### Volume per atom, density and band gap for a set of crystals that contain aluminium

This entry collects calculated values of the volume per atom, density and band gap for 11 crystals that contain aluminium. All calculations were carried out in CP2K at the PBE+D3(BJ) level.

| crystal | structure | volume per atom (Å³) | density (g/cm³) | band gap (eV) |
|---|---|---|---|---|
| AlGaIn2Se6 | R3 | 23.42 | 5.67 | 0.00 |
| AlGaO3 | R-3 | 9.28 | 5.18 | 3.83 |
| AlGaInSb3 | P3m1 | 31.17 | 5.12 | 0.00 |
| Al2Ga2InSb5 | Imm2 | 30.35 | 5.02 | 0.31 |
| Al3Ga2InN6 | Cm | 11.67 | 4.97 | 2.10 |
| LaAl2Ga2 | P-3m1 | 22.40 | 4.93 | 0.00 |
| Al3GaCu2 | Pmmm | 15.83 | 4.86 | 0.00 |
| Al3Sn | I4/mmm | 18.88 | 4.39 | 0.00 |
| Al4Te2SeS | P3m1 | 26.53 | 3.71 | 0.90 |
| MgAl2As2 | R-3m | 21.29 | 3.56 | 0.00 |
| Al2GaInP4 | R3m | 21.58 | 3.49 | 1.28 |

- No consistent relation between the volume per atom and the density can be seen in these data.
- For any crystal, the density is the mean atomic mass over the volume per atom. When these are given in u and Å³, a factor of 1.6605 converts the result to g/cm³.
- Among the crystals listed, AlGaIn2Se6 has the highest density, at 5.67 g/cm³, and Al2GaInP4 the lowest, at 3.49 g/cm³.

The calculations do not show that every one of these crystals can be produced, and a number of them are purely hypothetical.